The table lists density of states near the Fermi level, mean nearest-neighbour distance and Fermi velocity for 17 crystals of two elements. All values were calculated with r2SCAN in GPAW.

```
crystal               DOS within 0.2 eV of the Fermi level (states/eV per atom)  mean nearest-neighbour distance (Å)  mean Fermi velocity (×10⁵ m/s)
Ni3Au (Cu3Au type)                                                          1.4                               2.5997                            2.54
NaS (CsCl type)                                                             0.9                               2.9225                            5.09
AlMo2 (I4/mmm)                                                              0.8                               2.6778                            3.53
HfSi2 (fluorite)                                                            0.7                               2.7064                            5.39
GaMo (Cmcm)                                                                 0.7                               2.5794                            3.85
MnPt3 (Cu3Au type)                                                          0.7                               2.7719                            4.53
TiAg (CsCl type)                                                            0.7                               2.8277                            3.69
FePt3 (Cu3Au type)                                                          0.7                               2.7564                            4.30
NbMo (Cmme)                                                                 0.6                               2.7294                            6.28
Si2Sn (antifluorite)                                                        0.5                               2.8188                           11.69
NbMo3 (Cmmm)                                                                0.5                               2.7224                            7.25
Al2Co (I4/mmm)                                                              0.5                               2.4856                            3.26
TiPt3 (Cu3Au type)                                                          0.3                               2.7778                            2.87
ScC2 (P6/mmm)                                                               0.3                               1.8894                            6.78
MgZn (Fd-3m)                                                                0.3                               2.8148                           11.29
Ag3Pt (Cu3Au type)                                                          0.3                               2.8701                            9.49
Ga2Cu (CdI2 type)                                                           0.2                               2.5481                           11.49
```

For mean nearest-neighbour distance, NaS leads with 2.9225 Å. ScC2 comes last with 1.8894 Å. The mean nearest-neighbour distance and the Fermi velocity show no clear relation in this table. TiAg and MgZn match closely in mean nearest-neighbour distance (2.8277 Å, 2.8148 Å). They part clearly in Fermi velocity (3.69 ×10⁵ m/s, 11.29 ×10⁵ m/s).